This screening covered 10 crystals that contain boron. Their maximum atomic spin moment and band gap on the k-point mesh were computed with r2SCAN in VASP and are collected in the table. The crystal structures used here had been relaxed beforehand with PBE+U. Zero stands for any gap under 0.1 eV. Keep in mind that the mean atomic mass is taken from the formula and is not an output of the calculations.

| crystal | max. spin moment of an atom (μB) | gap on the k-point mesh (eV) | mean atomic mass (u) |
|---|---|---|---|
| HfMn3B2O8 (Pmc2_1) | 4.58 | 2.4 | 35.2 |
| Sr2CoB6O12 (R-3) | 2.73 | 1.9 | 23.4 |
| MnCo3B4O12 (R-3) | 3.02 | 0.0 | 23.3 |
| Mn2FeB2O6 (Pnnm) | 4.57 | 1.1 | 25.8 |
| CrBO3 (R-3c) | 2.92 | 2.1 | 22.2 |
| CaCrBO4 (Ccc2) | 2.84 | 0.8 | 23.8 |
| Ca2NiB6O12 (R-3) | 1.71 | 3.3 | 18.8 |
| SrV3B4O12 (C2) | 1.77 | 0.0 | 23.8 |
| MnNi2B2O6 (Pnnm) | 4.54 | 1.4 | 26.4 |
| MnBBiO4 (Cmce) | 4.49 | 2.3 | 48.4 |

In this set, a higher mean atomic mass generally comes with a larger maximum atomic spin moment, although the relation is not strict. Compare SrV3B4O12 and CrBO3. The mean atomic mass of SrV3B4O12 (23.8 u) is higher than that of CrBO3 (22.2 u), but the maximum atomic spin moment of SrV3B4O12 (1.77 μB) is smaller than that of CrBO3 (2.92 μB).

Likewise, CaCrBO4 has a higher mean atomic mass than MnCo3B4O12 (23.8 u and 23.3 u), and yet the maximum atomic spin moment is smaller for CaCrBO4, with 2.84 μB as opposed to 3.02 μB for MnCo3B4O12. HfMn3B2O8 has the largest maximum atomic spin moment in the set, at 4.58 μB, while the smallest maximum atomic spin moment belongs to Ca2NiB6O12, at 1.71 μB.